This table holds calculated defect formation energy, maximum shift of a host atom and outward shift of the neighbours for 6 point defects in crystals that contain lead. The calculations used MACE-MPA-0+D3(BJ) as implemented in MACE.

| crystal | crystal structure | defect | defect formation energy (eV) | max. shift of a host atom (Å) | mean outward shift of neighbours (Å) |
|---|---|---|---|---|---|
| ZrTi2Pb3O9 | Cmm2 | Zr-on-Ti antisite, cell of 30 atoms | -0.4 | 0.195 | 0.158 |
| PbGeO3 | cubic perovskite | Pb-on-Ge antisite, cell of 40 atoms | 2.9 | 0.302 | 0.149 |
| ZrHfPb2O6 | R3m | O vacancy (3-fold site), cell of 29 atoms | 5.0 | 0.623 | 0.096 |
| BaCa2PbO | P4/mmm | Ba vacancy, cell of 29 atoms | 2.0 | 0.279 | 0.039 |
| Ba2ZrPbO6 | Fm-3m | Pb-on-Ba antisite, cell of 40 atoms | 4.4 | 0.024 | -0.013 |
| Cs2PbO3 | Cmcm | O vacancy (3-fold site), cell of 35 atoms | 1.6 | 0.339 | -0.249 |

No clear relation between the outward shift of the neighbours and the defect formation energy is seen in this table. The largest outward shift of the neighbours belongs to the Zr-on-Ti antisite in ZrTi2Pb3O9, at 0.158 Å. The smallest outward shift of the neighbours belongs to the O vacancy in Cs2PbO3, at -0.249 Å.

Conventions: neutral defects, energies relative to the pure elements for exchanged atoms.